Calculations with r2SCAN in VASP supplied the volume per atom and minimum direct gap for the 8 crystals that contain zinc listed here. No calculation was needed for the mean atomic mass, which is fixed by the composition of each crystal.

| crystal | structure | mean atomic mass (u) | volume per atom (Å³) | minimum direct gap (eV) |
|---|---|---|---|---|
| CaZnO2 | Cmmm | 34 | 15.191 | 2.318 |
| SrCa3Zn2N4 | Amm2 | 39 | 16.903 | 1.172 |
| Na6ZnS4 | P6_3mc | 30 | 21.277 | 2.769 |
| MgZn2SeS2 | P3m1 | 50 | 21.597 | 2.273 |
| Mg2Zn3Se4S | R3m | 59 | 23.385 | 2.269 |
| ZnCd3S4 | P3m1 | 66 | 23.982 | 1.670 |
| Mg3ZnCd2Se3S3 | Cm | 58 | 24.626 | 2.260 |
| Zn3HgTe4 | P3m1 | 113 | 30.241 | 0.819 |

The minimum direct gap ranges from 0.819 eV for Zn3HgTe4 to 2.769 eV for Na6ZnS4. Broadly speaking, mean atomic mass and minimum direct gap move in opposite directions in this table. One departure from the rule concerns Mg2Zn3Se4S and SrCa3Zn2N4. Although Mg2Zn3Se4S has the higher mean atomic mass (59 u, compared with 39 u), its minimum direct gap of 2.269 eV is larger than the 1.172 eV of SrCa3Zn2N4.